We consider 7 crystals of space group Fd-3m. Their refractive index and volume per atom were computed in Quantum ESPRESSO at the PBE level and are listed below.

```
crystal  long-wavelength refractive index  volume per atom (Å³)
Ge3N4                                 2.7                  10.3
Si3N4                                 2.3                   8.4
Y2Zr2O7                               2.2                  13.3
Y2Hf2O7                               2.1                  13.2
TiO2                                  1.8                  24.6
SnO2                                  1.7                  29.7
SiO2                                  1.4                  17.3
```

Of all entries, SnO2 has the largest volume per atom (29.7 Å³). At the other end stands Si3N4, with 8.4 Å³. On the whole, the volume per atom is smaller where the refractive index is higher. This is a tendency, not a law. Compare Ge3N4 and Si3N4. The refractive index of Ge3N4 is higher, at 2.7 against 2.3. Yet its volume per atom is larger: 10.3 Å³ against 8.4 Å³.